SIESTA was used with LDA for all entries. The table holds ionisation energy, band gap and electron affinity. It covers 11 films with (11-20) faces. Before these calculations, the structures were relaxed. The method for that step was PBEsol.

| crystal | crystal structure | film | ionisation energy (eV) | band gap (eV) | electron affinity (eV) |
|---|---|---|---|---|---|
| NaLi5P2(11-20) | P3m1 | 10.8 Å | 3.26 | 1.134 | 2.1 |
| YAlO3(11-20) | R-3c | 7.9 Å | 6.73 | 3.978 | 2.8 |
| Y2Ni2BiSb(11-20) | R3m | 8.9 Å | 3.53 | 0.150 | 3.4 |
| ZnHgS2(11-20) | P3m1 | 3.9 Å | 6.12 | 2.604 | 3.5 |
| Zn4CdTe5(11-20) | R3m | 6.5 Å | 5.36 | 1.772 | 3.6 |
| In2AsP(11-20) | R3m | 4.2 Å | 5.33 | 1.655 | 3.7 |
| Ga3In2Sb5(11-20) | R3m | 8.9 Å | 4.66 | 0.648 | 4.0 |
| AlBAsN(11-20) | R3m | 9.8 Å | 4.88 | 0.699 | 4.2 |
| InN(11-20) | wurtzite | 3.5 Å | 5.76 | 1.250 | 4.5 |
| Si5Ge4C(11-20) | R3m | 3.8 Å | 5.15 | 0.593 | 4.6 |
| GaCuS2(11-20) | P3m1 | 5.6 Å | 5.61 | 0.972 | 4.6 |

A higher ionisation energy mostly goes with a larger band gap. The link is not strict. Not every pair fits. Si5Ge4C(11-20) has the higher ionisation energy, 5.15 eV compared with 3.26 eV for NaLi5P2(11-20). Its band gap, 0.593 eV, is smaller than the 1.134 eV of NaLi5P2(11-20). Among these crystals, YAlO3(11-20) has the largest band gap. Y2Ni2BiSb(11-20) has the smallest one.